For 7 crystals that contain bismuth, we calculate the effective hole mass and band gap with LDA, running the calculations in VASP, and collect the results in the table below. Before these calculations, PBE+D3(BJ) relaxes the crystal structures. One column, the mean atomic mass, stands apart: the formula determines it, not the calculations. Such calculations cannot tell whether all of these crystals can be made. A few of them exist only on paper.

```json
[
  {"crystal": "BiSb3Te3S3 (Cm)", "mean atomic mass (u)": 105.3, "hole mass (mₑ)": 0.287, "band gap (eV)": 0.35},
  {"crystal": "CuBiAsCl (R3m)", "mean atomic mass (u)": 95.7, "hole mass (mₑ)": 0.664, "band gap (eV)": 0.54},
  {"crystal": "InBiSe3 (R3m)", "mean atomic mass (u)": 112.1, "hole mass (mₑ)": 0.360, "band gap (eV)": 0.56},
  {"crystal": "NaBiAsBr (R3m)", "mean atomic mass (u)": 96.7, "hole mass (mₑ)": 0.410, "band gap (eV)": 0.75},
  {"crystal": "BaBiS2F (P4/nmm)", "mean atomic mass (u)": 85.9, "hole mass (mₑ)": 0.863, "band gap (eV)": 0.77},
  {"crystal": "Bi2PICl2 (Pmn2_1)", "mean atomic mass (u)": 107.8, "hole mass (mₑ)": 0.860, "band gap (eV)": 0.86},
  {"crystal": "Bi2S3 (Pnma)", "mean atomic mass (u)": 102.8, "hole mass (mₑ)": 1.652, "band gap (eV)": 1.09}
]
```

The effective hole mass ranges from 0.287 mₑ for BiSb3Te3S3 up to 1.652 mₑ for Bi2S3. Crystals with a larger effective hole mass mostly have a larger band gap as well. With an effective hole mass of 0.664 mₑ, CuBiAsCl outranks InBiSe3 at 0.360 mₑ. Its band gap, however, comes out smaller: 0.54 eV for CuBiAsCl against 0.56 eV for InBiSe3.